## The minimum direct gap and effective electron mass of crystals that contain antimony

The entries of the following table give the minimum direct gap and effective electron mass of 7 crystals that contain antimony, as computed with r2SCAN+D3(BJ) in GPAW 26.7.0. The crystal structures used here had been relaxed beforehand with PBE+D3(BJ).

| crystal | structure | minimum direct gap (eV) | electron mass (mₑ) |
|---|---|---|---|
| BiSbTeSe2 | R3m | 0.6 | 0.14 |
| AuSbO2 | P4mm | 0.9 | 0.29 |
| GaSbI3Cl3 | P3 | 2.1 | 0.76 |
| InSbI3Cl3 | P3 | 2.4 | 0.73 |
| BiSbI3Cl3 | P3 | 2.4 | 0.51 |
| SbAsI3Cl3 | P3 | 2.8 | 1.23 |
| SbPF10 | P-1 | 5.0 | 1.26 |

Of the crystals listed, SbPF10 has the largest minimum direct gap (5.0 eV), while the smallest minimum direct gap belongs to BiSbTeSe2 (0.6 eV). On the whole, the minimum direct gap follows the effective electron mass, with crystals of larger effective electron mass mostly showing a larger minimum direct gap. The trend does not hold for every pair. For GaSbI3Cl3 the effective electron mass is 0.76 mₑ, larger than the 0.51 mₑ of BiSbI3Cl3, but the minimum direct gap of GaSbI3Cl3 is 2.1 eV, which is smaller than the 2.4 eV found for BiSbI3Cl3.